Maximum atomic spin moment and maximum gap near the Fermi level of zinc vacancies

The maximum atomic spin moment and maximum gap near the Fermi level given here for 8 zinc vacancies were calculated, with r2SCAN as the method and VASP as the code.

| crystal | crystal structure | defect | max. spin moment of an atom (μB) | max. gap near the Fermi level (eV) |
|---|---|---|---|---|
| MgZn5O6 | C222 | Zn vacancy (site 3 of 3), cell of 23 atoms | 0.4 | 1.5 |
| Ti2ZnCdO6 | R3 | Zn vacancy, cell of 39 atoms | 0.1 | 3.5 |
| Zn2Sn3O8 | P6_3mc | Zn vacancy (4-fold site), cell of 25 atoms | 0.5 | 1.7 |
| KZnF3 | cubic perovskite | Zn vacancy, cell of 34 atoms | 0.1 | 5.3 |
| ZnN6 | C2 | Zn vacancy, cell of 27 atoms | 0.2 | 3.5 |
| ZnCO3 | R-3c | Zn vacancy, cell of 39 atoms | 0.1 | 4.5 |
| ZnCr2O4 | I4_1/amd | Zn vacancy, cell of 27 atoms | 2.8 | 2.2 |
| TiZnO3 | R-3 | Zn vacancy, cell of 39 atoms | 0.1 | 3.4 |

As a rule, the maximum gap near the Fermi level tends to be smaller where the maximum atomic spin moment is larger. An example that does not fit is the Zn vacancy in ZnCr2O4, whose maximum atomic spin moment (2.8 μB) is larger than that of the Zn vacancy in MgZn5O6 (0.4 μB), although its maximum gap near the Fermi level (2.2 eV) is larger than that of the Zn vacancy in MgZn5O6 (1.5 eV).